# Indium-doped crystals that contain oxygen: distance to the site's neighbours, maximum gap near the Fermi level, change in volume per atom and maximum atomic spin moment

The table below gives the distance to the site's neighbours, maximum gap near the Fermi level, change in volume per atom and maximum atomic spin moment of 9 indium-doped crystals that contain oxygen. All values come from PBE calculations carried out in VASP 6.6.1.

| crystal | crystal structure | defect | mean distance to neighbours (Å) | max. gap near the Fermi level (eV) | change in volume (%) | max. spin moment of an atom (μB) |
|---|---|---|---|---|---|---|
| TiSi2O6 | C222 | In-doped, cell of 36 atoms | 2.0300 | 3.821 | 2.14 | 0.11 |
| SnSiO4 | P2 | In-doped, cell of 36 atoms | 2.0378 | 2.470 | 0.87 | 0.15 |
| SiGe3O8 | P2 | In-doped, cell of 24 atoms | 2.1214 | 1.862 | 5.36 | 0.18 |
| ZrTiO4 | I-4m2 | In-doped, cell of 30 atoms | 2.1585 | 2.671 | 3.02 | 0.16 |
| Y2Hf2O7 | Fd-3m | In-doped, cell of 44 atoms | 2.1600 | 3.276 | 0.46 | 0.10 |
| Ba2SnO4 | I4/mmm | In-doped, cell of 35 atoms | 2.1845 | 2.526 | 1.00 | 0.08 |
| Mg2GeSnO6 | R3 | In-doped, cell of 40 atoms | 2.1982 | 2.349 | 0.53 | 0.14 |
| GePbB2O6 | R-3 | In-doped, cell of 40 atoms | 2.5258 | 1.710 | -1.36 | 0.43 |
| SiPbB2O6 | R-3 | In-doped, cell of 40 atoms | 2.5402 | 2.445 | -1.31 | 0.44 |

A larger distance to the site's neighbours tends to go with a smaller change in volume per atom in this table. In-doped SiGe3O8 and In-doped TiSi2O6 depart from the trend. With a distance to the site's neighbours of 2.1214 Å, In-doped SiGe3O8 exceeds In-doped TiSi2O6 (2.0300 Å), yet the change in volume per atom of In-doped SiGe3O8, 5.36 %, is larger than that of In-doped TiSi2O6, 2.14 %. The tendency fails again for In-doped ZrTiO4 and In-doped SnSiO4. In-doped ZrTiO4 has the larger distance to the site's neighbours, 2.1585 Å against 2.0378 Å, while its change in volume per atom of 3.02 % remains larger than the 0.87 % we find for In-doped SnSiO4.